For 12 crystals that contain nitrogen, the density of states near the Fermi level, density, Fermi velocity and volume per atom were calculated with WC, using Quantum ESPRESSO. The results are collected in the following table.

```
crystal            DOS within 0.2 eV of the Fermi level (states/eV per atom)  density (g/cm³)  mean Fermi velocity (×10⁵ m/s)  volume per atom (Å³)
TiAlN2 (P-4m2)                                                           0.6            3.774                             3.1                 11.31
AlGaSbN (P3m1)                                                           0.2            5.355                             8.9                 18.02
B2SbN (R3m)                                                              0.2            5.511                             4.6                 11.86
GaSbN2 (P-4m2)                                                           0.4            6.236                             4.2                 14.61
FeN (zinc blende)                                                        0.6            6.343                             3.7                  9.14
ZrN (rock salt)                                                          0.3            7.367                            10.2                 11.86
NbCrN2 (Pmm2)                                                            0.5            7.676                             2.7                  9.35
VMoN2 (P-3m1)                                                            0.5            7.925                             5.0                  9.16
RuN (zinc blende)                                                        0.6            8.336                             4.5                 11.46
MoN (WC type)                                                            0.5            9.164                             6.4                  9.96
GaBiN2 (P4/mmm)                                                          0.3            9.340                             7.6                 13.63
RuMoN2 (R-3m)                                                            0.7            9.633                             4.7                  9.70
```

Where the density of states near the Fermi level was higher, the volume per atom was mostly smaller. An exception was found in TiAlN2 and NbCrN2. Although the density of states near the Fermi level was higher for TiAlN2 (0.6 states/eV per atom) than for NbCrN2 (0.5 states/eV per atom), the volume per atom of TiAlN2 was larger: 11.31 Å³ against 9.35 Å³.